Films with (100) faces: ionisation energy and electron affinity

For 13 films with (100) faces, the ionisation energy and electron affinity were calculated with PBEsol, using Quantum ESPRESSO, and are given below.

```
crystal          crystal structure             film  ionisation energy (eV)  electron affinity (eV)
BaCaZr2O6(100)                Imm2           11.7 Å                    5.53                    1.69
BaTa2O6(100)                  Pbam            6.1 Å                    5.70                    2.84
Mg2Sn3O8(100)                 C2/m            4.9 Å                    6.08                    3.18
In5SbP4(100)                 I-4m2            4.3 Å                    4.72                    3.67
Si5C(100)                    I-4m2  7.1 Å, H-capped                    4.04                    3.99
MgZnHg3Te5(100)               Imm2            6.8 Å                    4.99                    4.01
MgCd4Se4S(100)                Imm2            6.4 Å                    5.58                    4.10
Ga2AsN(100)                 Pmn2_1            5.4 Å                    5.24                    4.31
Si3GeC2(100)                  Imm2            9.4 Å                    5.32                    4.81
MgTa2O6(100)              P4_2/mnm            7.1 Å                    8.00                    4.85
GeO2(100)                 P4_12_12            9.9 Å                    8.28                    5.04
Al2GaAs2P(100)                Imm2            5.9 Å                    5.33                    5.11
LiCoPO4(100)                   I-4            7.1 Å                    5.49                    5.37
```

The highest ionisation energy in the table, 8.28 eV, was found for GeO2(100). The lowest, 4.04 eV, was found for Si5C(100). The ionisation energies did not follow the electron affinities in any clear way. Averaged over the 6 crystals that contain oxygen, the ionisation energy was 6.51 eV. For the rest it was 5.03 eV.